**Aluminium vacancies in crystals that contain nitrogen: outward shift of the neighbours and maximum shift of a host atom**

In the table below, 13 aluminium vacancies in crystals that contain nitrogen are listed together with their outward shift of the neighbours and maximum shift of a host atom, which were calculated with MACE-MPA-0 using MACE.

| crystal | crystal structure | defect | mean outward shift of neighbours (Å) | max. shift of a host atom (Å) |
|---|---|---|---|---|
| YAl3Ga2N6 | Cm | Al vacancy (site 3 of 3), cell of 35 atoms | 0.339 | 0.5 |
| ScAl3In2N6 | P3m1 | Al vacancy (site 1 of 3), cell of 35 atoms | 0.322 | 0.5 |
| InAlN2 | Cm | Al vacancy (site 2 of 3), cell of 35 atoms | 0.242 | 0.4 |
| AlBSbN | P3m1 | Al vacancy, cell of 35 atoms | 0.369 | 0.4 |
| Sc2AlGaN4 | I-4 | Al vacancy, cell of 31 atoms | 0.323 | 0.3 |
| Al2Ga2InN5 | Cm | Al vacancy (site 2 of 2), cell of 29 atoms | 0.267 | 0.3 |
| AlN | wurtzite | Al vacancy, −0.5% biaxial strain in the (0001) plane, cell of 35 atoms | 0.213 | 0.3 |
| AlGa5N6 | P3m1 | Al vacancy, cell of 47 atoms | 0.211 | 0.3 |
| AlBN2 | R3m | Al vacancy (site 2 of 2), cell of 31 atoms | 0.086 | 0.3 |
| Al2GaN3 | Cmc2_1 | Al vacancy (site 1 of 2), cell of 47 atoms | 0.233 | 0.2 |
| ScAlInN3 | P3m1 | Al vacancy, cell of 23 atoms | 0.155 | 0.2 |
| Sc3AlN4 | R-3m | Al vacancy, cell of 31 atoms | 0.138 | 0.1 |
| Hf4AlN3 | P6_3/mmc | Al vacancy, cell of 47 atoms | -0.005 | 0.0 |

For most entries, a larger maximum shift of a host atom is accompanied by a larger outward shift of the neighbours. This does not hold for the Al vacancy in AlBN2 and the Al vacancy in Al2GaN3. The maximum shift of a host atom of the Al vacancy in AlBN2 is larger (0.3 Å against 0.2 Å), but its outward shift of the neighbours is smaller (0.086 Å against 0.233 Å). The outward shift of the neighbours ranges from -0.005 Å for the Al vacancy in Hf4AlN3 to 0.369 Å for the Al vacancy in AlBSbN.